## Data on ionisation energy, electron affinity, band gap and surface energy relative to the bulk and H2 for films that contain tin

Listed below are 12 films that contain tin with their ionisation energy, electron affinity, band gap and surface energy relative to the bulk and H2, all calculated with r2SCAN in VASP 6.6.1.

| crystal | crystal structure | film | ionisation energy (eV) | electron affinity (eV) | band gap (eV) | surface energy against bulk and H2 (J/m²) |
|---|---|---|---|---|---|---|
| SiSn(010) | Imm2 | 7.4 Å, H-capped | 4.841 | 3.6 | 1.19 | 0.22 |
| SiGe2Sn(110) | I-42d | 8.4 Å, H-capped | 4.669 | 3.3 | 1.40 | 0.34 |
| SiGeSn2(11-20) | P3m1 | 8.4 Å, H-capped | 4.681 | 3.5 | 1.16 | 0.10 |
| Si2Sn(100) | I-4m2 | 6.1 Å, H-capped | 4.725 | 3.5 | 1.18 | 0.21 |
| Si2Ge3Sn(11-20) | P3m1 | 6.1 Å, H-capped | 4.832 | 3.1 | 1.70 | 0.21 |
| Si3GeSn2(11-20) | P3m1 | 6.1 Å, H-capped | 4.917 | 3.3 | 1.60 | 0.05 |
| Si5Sn(11-20) | P3m1 | 8.0 Å, H-capped | 4.822 | 3.4 | 1.40 | 0.07 |
| Ge3Sn(11-20) | R3m | 6.3 Å, H-capped | 4.736 | 3.4 | 1.29 | 0.33 |
| Si3Ge2Sn(11-20) | P3m1 | 8.1 Å, H-capped | 4.730 | 3.3 | 1.44 | 0.17 |
| GeSn(10-10) | wurtzite | 3.7 Å, H-capped | 4.975 | 3.4 | 1.57 | 0.34 |
| Si3Sn(100) | Pmn2_1 | 4.0 Å, H-capped | 5.189 | 3.0 | 2.23 | 0.18 |
| Si4GeSn(010) | Imm2 | 12.0 Å, H-capped | 4.239 | 3.6 | 0.68 | 0.15 |

Between surface energy relative to the bulk and H2 and ionisation energy, the table shows no evident link.